### Point defects in crystals that contain copper and their density of states near the Fermi level and change in volume per atom

This update covers 7 point defects in crystals that contain copper, with the density of states near the Fermi level and change in volume per atom of each calculated with WC in GPAW.

| crystal | crystal structure | defect | DOS within 0.4 eV of the Fermi level (states/eV per atom) | change in volume (%) |
|---|---|---|---|---|
| ZnCu | CsCl type | 25% Li | 0.268 | −0.90 |
| ZrAlCu | Imma | 25% Hf | 0.936 | −0.46 |
| CoCu2AuSn4 | P3m1 | 25% In | 0.531 | 0.23 |
| ZrCuSiAs | P4/nmm | 25% Ga | 0.215 | 0.59 |
| Nb2AlCu | Pmmm | 25% Zn, +1% biaxial strain in the (001) plane | 0.613 | 0.90 |
| Al2Cu | I4/mcm | 25% V | 0.525 | 2.96 |
| Cu3Pd | Cu3Au type | 16.7% Au | 0.343 | 6.62 |

At the top end of the density of states near the Fermi level column is ZrAlCu with 25% Hf (0.936 states/eV per atom), and at the bottom end is ZrCuSiAs with 25% Ga (0.215 states/eV per atom). Knowing the density of states near the Fermi level of a crystal in this table tells us little about its change in volume per atom. The mean density of states near the Fermi level is 0.691 states/eV per atom among the 3 crystals that contain aluminium and 0.339 states/eV per atom among those that don't.